**Bulk modulus, lattice parameter c, lattice parameter b and density of states near the Fermi level for a set of crystals of space group C222**

This table gives the bulk modulus, lattice parameter c, lattice parameter b and density of states near the Fermi level of 7 crystals of space group C222. The figures were calculated, using PBE within the unnamed code.

| crystal | bulk modulus (GPa) | c (Å) | b (Å) | DOS within 0.2 eV of the Fermi level (states/eV per atom) |
|---|---|---|---|---|
| ZnNiSn8 | 49.5 | 6.48 | 11.87 | 0.50 |
| CuAuSn8 | 51.5 | 6.53 | 11.72 | 0.45 |
| NiAuSn8 | 53.6 | 6.56 | 11.64 | 0.42 |
| AuPdSn8 | 54.1 | 6.55 | 11.79 | 0.42 |
| CoAuSn8 | 55.1 | 6.51 | 11.54 | 0.41 |
| Ta2NbGe6 | 148.0 | 6.82 | 8.66 | 0.39 |
| Zr2Ni2PtRuSi4 | 179.4 | 5.43 | 10.08 | 0.50 |

The density of states near the Fermi level and the lattice parameter c tend to move in opposite directions: a higher density of states near the Fermi level mostly goes with a smaller lattice parameter c. One case running against this is NiAuSn8, whose density of states near the Fermi level (0.42 states/eV per atom) exceeds that of CoAuSn8 (0.41 states/eV per atom) while its lattice parameter c (6.56 Å) is larger than that of CoAuSn8 (6.51 Å). Averaged over the 3 crystals that contain nickel, the density of states near the Fermi level is 0.47 states/eV per atom. For the remaining crystals it is 0.42 states/eV per atom.